Indium-doped crystals: distance to the site's neighbours, change in volume per atom and maximum gap near the Fermi level

VASP was used with PBE for all entries. The table holds distance to the site's neighbours, change in volume per atom and maximum gap near the Fermi level. It covers 9 indium-doped crystals.

```
crystal    crystal structure                                                               defect  mean distance to neighbours (Å)  change in volume (%)  max. gap near the Fermi level (eV)
CdPb3S4                 R-3m                                           In-doped, cell of 32 atoms                           2.8493                 0.591                                0.52
MgZn5O6                   R3                                           In-doped, cell of 24 atoms                           2.1286                 3.506                                0.70
Mg2ZnCdO4                R3m                                           In-doped, cell of 32 atoms                           2.3039                 0.934                                1.13
CdZnS2                 P-4m2  In-doped, −1.5% biaxial strain in the (001) plane, cell of 32 atoms                           2.5699                 0.973                                1.18
MgZn2CdS4                R3m                                           In-doped, cell of 32 atoms                           2.6038                 2.832                                1.31
GaP              zinc blende                                           In-doped, cell of 32 atoms                           2.5305                 1.564                                1.46
MgZnO2                  Cmmm  In-doped, +1.6% biaxial strain in the (001) plane, cell of 32 atoms                           2.1261                 1.655                                1.66
GaAlN2                  P3m1                                           In-doped, cell of 36 atoms                           2.1206                 1.879                                2.43
HfSiO4                 F-43m                                           In-doped, cell of 24 atoms                           2.0137                 8.476                                4.21
```

The distance to the site's neighbours tends to go against the maximum gap near the Fermi level. Crystals whose maximum gap near the Fermi level is larger mostly have a distance to the site's neighbours that is smaller. In-doped MgZn2CdS4 and In-doped MgZn5O6 break this trend. In-doped MgZn2CdS4 has the larger maximum gap near the Fermi level of the two, 1.31 eV against 0.70 eV. Yet its distance to the site's neighbours is larger: 2.6038 Å against 2.1286 Å. Among these crystals, In-doped HfSiO4 has the largest maximum gap near the Fermi level. In-doped CdPb3S4 has the smallest one. Group the crystals by whether they contain cadmium. The 4 that do average 1.03 eV in maximum gap near the Fermi level. The others average 2.09 eV.